This table lists elastic constant C44 and Young's modulus for 9 crystals that contain indium. All values were calculated with PBE in the unnamed code.

<table>
<tr><th>crystal</th><th>structure</th><th>C44 (GPa)</th><th>Young's modulus (GPa)</th></tr>
<tr><td>InBSb2</td><td>R3m</td><td>23.3</td><td>56</td></tr>
<tr><td>AlInAsP</td><td>P3m1</td><td>27.6</td><td>85</td></tr>
<tr><td>In2CdO4</td><td>spinel</td><td>59.3</td><td>120</td></tr>
<tr><td>ScAlIn2N4</td><td>P-42m</td><td>83.7</td><td>153</td></tr>
<tr><td>AlGaIn5N7</td><td>R3m</td><td>50.4</td><td>155</td></tr>
<tr><td>GaInO3</td><td>P6_3/mmc</td><td>87.8</td><td>191</td></tr>
<tr><td>Sc2AlInO6</td><td>R3</td><td>74.7</td><td>204</td></tr>
<tr><td>ZrTiInN</td><td>P-6m2</td><td>86.3</td><td>204</td></tr>
<tr><td>AlInO3</td><td>R3c</td><td>83.5</td><td>238</td></tr>
</table>

The Young's modulus ranges from 56 GPa for InBSb2 to 238 GPa for AlInO3. The elastic constants C44 mostly follow the Young's moduli. A crystal with a higher Young's modulus usually has a higher elastic constant C44. AlInO3 and GaInO3 run against this tendency. The Young's modulus of AlInO3 is higher, at 238 GPa against 191 GPa. Yet its elastic constant C44 is lower, at 83.5 GPa against 87.8 GPa. ScAlIn2N4 and AlGaIn5N7 have nearly the same Young's modulus, 153 GPa and 155 GPa. Their elastic constants C44 differ clearly, at 83.7 GPa and 50.4 GPa. For the 4 crystals that contain oxygen, the Young's modulus averages 188 GPa. For all others it averages 131 GPa.